Unnamed-code calculations with PBEsol provided the electron affinity and band gap of the 16 films that contain gallium in the table.

| crystal | crystal structure | film | electron affinity (eV) | band gap (eV) |
|---|---|---|---|---|
| Ga5SbAs2P2(100) | Imm2 | 4.0 Å | 3.8 | 0.82 |
| AlGa2In3P6(100) | C2 | 12.0 Å | 4.2 | 1.20 |
| Al4GaAs5(010) | Cm | 4.0 Å | 3.8 | 1.78 |
| GaIn5N6(10-10) | P31m | 15.6 Å | 5.0 | 0.33 |
| Ga5As2P3(110) | – | 10 Å, As at the surface | 4.3 | 0.72 |
| Ga2PN(11-20) | P3m1 | 5.3 Å | 4.4 | 1.01 |
| GaN(110) | zinc blende | 4.9 Å | 4.3 | 1.29 |
| GaInAsP(010) | Cm | 8.1 Å | 4.0 | 1.09 |
| GaInP2(11-20) | P3m1 | 10.0 Å | 4.0 | 1.35 |
| Ga3InSbAs3(010) | Cm | 10.4 Å | 4.2 | 0.62 |
| AlGa4P5(11-20) | R3m | 3.9 Å | 3.8 | 1.84 |
| GaP(110) | zinc blende | 17.3 Å | 4.3 | 0.96 |
| Ga10Hg5Se6S4(010) | – | 9 Å, S at the surface | 4.2 | 0.92 |
| Ga4BN5(10-10) | – | 14 Å, B at the surface | 4.0 | 1.88 |
| GaInAg2Se4(100) | I-4 | 15.0 Å | 5.3 | 0.41 |
| GaAlN2(11-20) | R3m | 7.8 Å | 3.8 | 1.90 |

Where the band gap is larger, the electron affinity is mostly smaller. Although GaN(110) has a larger band gap than Ga5SbAs2P2(100) (1.29 eV and 0.82 eV), its electron affinity of 4.3 eV is larger than the 3.8 eV of Ga5SbAs2P2(100). Another exception concerns Ga2PN(11-20) and Ga3InSbAs3(010). The band gap of Ga2PN(11-20), 1.01 eV, is larger than that of Ga3InSbAs3(010), 0.62 eV, yet the electron affinity of Ga2PN(11-20), 4.4 eV, is larger than that of Ga3InSbAs3(010), 4.2 eV. The band gap ranges from 0.33 eV for GaIn5N6(10-10) to 1.90 eV for GaAlN2(11-20). The 4 crystals in the table that contain aluminium differ in mean band gap from the others: 1.68 eV compared with 0.95 eV.